This table covers 9 films that contain magnesium. For each it gives surface energy and mean nearest-neighbour distance, as calculated with PET-OMAD-S using UPET.

| crystal | crystal structure | film | surface energy (J/m²) | mean nearest-neighbour distance (Å) |
|---|---|---|---|---|
| MgAl4(001) | C2/m | 18.7 Å | 1.162 | 2.847 |
| YMgRu(010) | Cmcm | 9.1 Å | 1.237 | 2.773 |
| Mg2BrCl3(11-20) | P-6m2 | 6.5 Å | 0.082 | 2.414 |
| MgZn2SeS2(11-20) | P3m1 | 7.9 Å | 0.416 | 2.322 |
| MgZn2CdS4(11-20) | R3m | 7.8 Å | 0.435 | 2.316 |
| MgZnO2(010) | Cmmm | 7.9 Å | 3.256 | 1.903 |
| MgZn2O3(100) | C2 | 4.8 Å | 1.261 | 1.895 |
| MgTi2O5(001) | Cmcm | 10.1 Å | 1.272 | 1.839 |
| MgSiN2(100) | Pna2_1 | 13.2 Å | 1.968 | 1.793 |

In general, the higher the surface energy, the smaller the mean nearest-neighbour distance. An exception is MgAl4(001). It has a higher surface energy than Mg2BrCl3(11-20) (1.162 J/m² and 0.082 J/m²), yet a larger mean nearest-neighbour distance (2.847 Å and 2.414 Å). YMgRu(010) and MgZn2SeS2(11-20) likewise do not follow the tendency. With 1.237 J/m², the surface energy of YMgRu(010) is higher than the 0.416 J/m² of MgZn2SeS2(11-20). Its mean nearest-neighbour distance of 2.773 Å is nonetheless larger than 2.322 Å. The surface energy of YMgRu(010) (1.237 J/m²) is close to that of MgZn2O3(100) (1.261 J/m²). The mean nearest-neighbour distance, though, is 2.773 Å for YMgRu(010) and 1.895 Å for MgZn2O3(100). Of these crystals, 3 contain oxygen. Their mean surface energy is 1.930 J/m², against 0.883 J/m² for the others.